Crystals that contain silicon: calculated degree of spin polarisation near the Fermi level and maximum zone-centre phonon frequency without LO shift

What follows is a table of 9 crystals that contain silicon with their degree of spin polarisation near the Fermi level and maximum zone-centre phonon frequency without LO shift, each value calculated with PBEsol in VASP.

```
crystal      structure  degree of spin polarisation (%)  max. phonon at Γ, no LO shift (cm⁻¹)
Co2Si     antifluorite                               38                                434.34
ThCo2Si2        I4/mmm                               30                                386.70
Fe2Si            P-3m1                               52                                375.62
CoNiSiGe          Pmm2                               32                                359.31
VNiSi     half-Heusler                               78                                337.42
MnCoRuSi         F-43m                               98                                309.40
CrCoRuSi         F-43m                               99                                308.43
NiMoSi    half-Heusler                               18                                297.94
HfTiSi    half-Heusler                               32                                251.53
```

No crystal in the table has a degree of spin polarisation near the Fermi level above that of CrCoRuSi, which is 99 %, or below that of NiMoSi, which is 18 %. Sorting the table by maximum zone-centre phonon frequency without LO shift does not bring the degree of spin polarisation near the Fermi level into any recognisable order.